Calculated gap between filled and empty levels and maximum atomic spin moment of point defects in crystals that contain niobium

For this screening we calculated the gap between filled and empty levels and maximum atomic spin moment of 6 point defects in crystals that contain niobium using PBE0@PBE as implemented in GPAW, and the results are collected in the table. Structural relaxation was done in a separate step with r2SCAN, ahead of these calculations.

| crystal | crystal structure | defect | gap between filled and empty levels (eV) | max. spin moment of an atom (μB) |
|---|---|---|---|---|
| Ta3NbN4O4 | Cm | 12.5% C | 1.3 | 0.165 |
| K3NbO8 | I-42m | N-doped, cell of 24 atoms | 4.0 | 0.247 |
| YNbO4 | P2/c | Y vacancy, cell of 23 atoms | 2.4 | 0.316 |
| NbAlO4 | C2/m | 16.7% Sn | 2.8 | 0.415 |
| RbNbO3 | Amm2 | Nb vacancy, cell of 29 atoms | 3.8 | 0.246 |
| TaNbO5 | Pm | N-doped, cell of 28 atoms | 2.8 | 0.269 |

Across this set, knowing the gap between filled and empty levels of a crystal says little about its maximum atomic spin moment.